## Calculated bulk modulus, Young's modulus and volume per atom of crystals of space group Cmm2

Listed are 8 crystals of space group Cmm2 with their bulk modulus, Young's modulus and volume per atom, as calculated with MACE-MPA-0 in MACE 0.3.16.

```
crystal      bulk modulus (GPa)  Young's modulus (GPa)  volume per atom (Å³)
GaIn3As2N2                77.19                     63                20.390
Pd5Pt3                   187.71                    154                15.457
Hf2VRuO8                 198.06                    208                11.759
ZrWGe2O8                 179.77                    241                11.230
Zr2HfTa5Si4              184.66                    242                17.198
TiSiSn2O8                199.82                    283                10.812
TaW2Mo3                  323.62                    318                16.222
NbW2MoC4                 403.92                    451                10.641
```

Young's modulus and bulk modulus tend to rise together, a higher Young's modulus mostly going with a higher bulk modulus. ZrWGe2O8 departs from this: its Young's modulus is higher than that of Pd5Pt3 (241 GPa against 154 GPa), yet its bulk modulus is lower (179.77 GPa against 187.71 GPa).

The comparison of Zr2HfTa5Si4 with Hf2VRuO8 also runs counter to the tendency. The Young's modulus of Zr2HfTa5Si4 is higher (242 GPa against 208 GPa), while its bulk modulus (184.66 GPa) is lower than that of Hf2VRuO8 (198.06 GPa). Crystals that contain tungsten, 3 in number, average a Young's modulus of 337 GPa, the others 190 GPa.

The calculations do not establish whether all of these crystals can be made, and some of them exist only on paper.